**Films with (100) faces: surface energy and work function**

Below, 15 films with (100) faces are listed together with their surface energy and work function. All values were computed in VASP 6.6.1 with PBEsol.

```
crystal         crystal structure    film  surface energy (J/m²)  work function (eV)
TaMoC2(100)                  Imm2   4.4 Å                   3.31                4.15
Hf5NbN6(100)                 C2/m  14.2 Å                   3.07                3.68
Ta2Mo2CN(100)               I-4m2   4.3 Å                   2.30                4.14
Ti2Mo2CN(100)               I-4m2   8.4 Å                   2.16                3.97
CoCu4(100)                   C2/m  14.6 Å                   2.05                4.78
NiPd(100)                    C2/m   8.5 Å                   1.86                5.21
Al2NiPt(100)                 P2_1   4.7 Å                   1.77                4.71
AlCu(100)                    C2/m   8.8 Å                   1.55                4.10
NiIrRuSi6(100)               Imm2   3.9 Å                   1.52                4.77
Mn2Au5(100)                  C2/m   9.0 Å                   1.48                4.75
LaNiBP(100)                P4/nmm  10.1 Å                   1.26                3.50
CuAuBi(100)                P4/nmm   6.3 Å                   0.86                4.49
NbVO4(100)                  I-4m2   5.8 Å                   0.82                4.00
LaTe2(100)                   Pma2   6.8 Å                   0.80                4.10
CuSbS2(100)                Pmn2_1   7.7 Å                   0.23                4.55
```

With 3.31 J/m², TaMoC2(100) has the highest surface energy of all entries, whereas the surface energy of CuSbS2(100), 0.23 J/m², is the lowest. The surface energy shows no systematic dependence on the work function for these crystals. Ta2Mo2CN(100) and LaTe2(100) have nearly the same work function (4.14 eV and 4.10 eV) but clearly different surface energies (2.30 J/m² and 0.80 J/m²). The mean surface energy is 2.59 J/m² for the 3 crystals that contain molybdenum and 1.44 J/m² for all other crystals in the table.